# Results for point defects in crystals that contain zirconium: density of states near the Fermi level, change in volume per atom, distance to the site's neighbours and substitution energy

For 6 point defects in crystals that contain zirconium, we calculated density of states near the Fermi level, change in volume per atom, distance to the site's neighbours and substitution energy with PBEsol as implemented in the unnamed code, and the results are collected below.

```
crystal     crystal structure                      defect  DOS within 0.4 eV of the Fermi level (states/eV per atom)  change in volume (%)  mean distance to neighbours (Å)  substitution energy (eV)
ZrTi4N5                  C2/m  Sn-doped, cell of 30 atoms                                                      0.389                 2.376                             2.17                      6.40
Zr5Ge3               P6_3/mcm  Hf-doped, cell of 32 atoms                                                      0.536                -0.193                             3.22                      0.22
Zr2W2C3                   R3m   V-doped, cell of 28 atoms                                                      0.392                -0.421                             2.04                     -0.48
Zr5Ga3O              P6_3/mcm  Hf-doped, cell of 36 atoms                                                      0.618                -0.182                             2.31                      0.24
YZrN2                    R-3m  Ti-doped, cell of 28 atoms                                                      0.240                -1.349                             2.23                      0.75
Zr2HfTi2N5                 Cm   C-doped, cell of 30 atoms                                                      0.367                 0.499                             2.23                      1.86
```

For the substitution energy, the extremes are Sn-doped ZrTi4N5 (6.40 eV) and V-doped Zr2W2C3 (-0.48 eV). On the whole, the change in volume per atom follows the substitution energy: a crystal with a higher substitution energy usually has a larger change in volume per atom. The tendency does not hold for Ti-doped YZrN2 compared with Hf-doped Zr5Ge3. Although the substitution energy of Ti-doped YZrN2 is higher, at 0.75 eV against 0.22 eV, its change in volume per atom of -1.349 % is smaller than the -0.193 % of Hf-doped Zr5Ge3. A mean substitution energy of 3.00 eV holds for the 3 crystals that contain nitrogen, while the rest average -0.01 eV. The defects are neutral, and their energies are for atoms exchanged with the pure elements.